The table lists the densities of 10 crystals of space group Cm that contain carbon, calculated with PBE in GPAW 26.7.0. The column of mean atomic mass follows from composition alone. PBE tends to overestimate volumes slightly. The densities are accordingly expected to be slightly too low.

| crystal | mean atomic mass (u) | density (g/cm³) |
|---|---|---|
| Si10GeC | 30 | 2.669 |
| Si10SnC | 34 | 2.907 |
| Si7Ge3C4 | 33 | 3.800 |
| Si5SnC4 | 31 | 3.844 |
| Si8GeSn6C | 64 | 4.351 |
| Si4GeSnC4 | 35 | 4.378 |
| Ge7Sn3C2 | 74 | 5.556 |
| Ge7SnC4 | 56 | 5.685 |
| Hf2TiSi3C6 | 47 | 6.042 |
| TaNb5C5 | 64 | 8.735 |

The density and the mean atomic mass generally rise together across the table. Hf2TiSi3C6 and Si8GeSn6C run against this tendency: Hf2TiSi3C6 has the higher density (6.042 g/cm³ against 4.351 g/cm³), yet its mean atomic mass is lower (47 u against 64 u).

Although the atoms of Si8GeSn6C are heavier on average than those of Hf2TiSi3C6, Si8GeSn6C has the lower density. Its atoms take up more room, 24.365 Å³ against 12.853 Å³, and this accounts for the difference. TaNb5C5 shows the highest density, 8.735 g/cm³, while Si10GeC shows the lowest density, 2.669 g/cm³.